In this experiment 8 crystals that contain cadmium were calculated with HSE06@PBE in GPAW, and their band gaps are set out below. The crystal structures had been relaxed beforehand with r2SCAN. The mean atomic mass is fixed by the composition and is not an outcome of the calculations.

```
crystal,mean atomic mass (u),band gap (eV)
Cs2CdPbBrCl5 (Pmmm),84,1.986
Mg2Cd3Hg3Se8 (P222),101,1.237
Mg3CdSe4 (Cm),63,2.832
ZnCdSn4O10 (Amm2),51,2.362
Zn3CdSeS3 (Amm2),60,2.043
Mg3Zn2CdTe6 (Pm),90,2.059
Mg3Zn2Cd4Se9 (Cm),76,2.040
NaCdCl3 (cubic perovskite),48,3.104
```

The mean atomic mass and the band gap broadly run against each other: crystals whose mean atomic mass is higher mostly have a smaller band gap. A departure from this is found for Mg3Zn2CdTe6 and Mg3Zn2Cd4Se9. Although the mean atomic mass of Mg3Zn2CdTe6 is higher (90 u versus 76 u), its band gap is larger (2.059 eV versus 2.040 eV).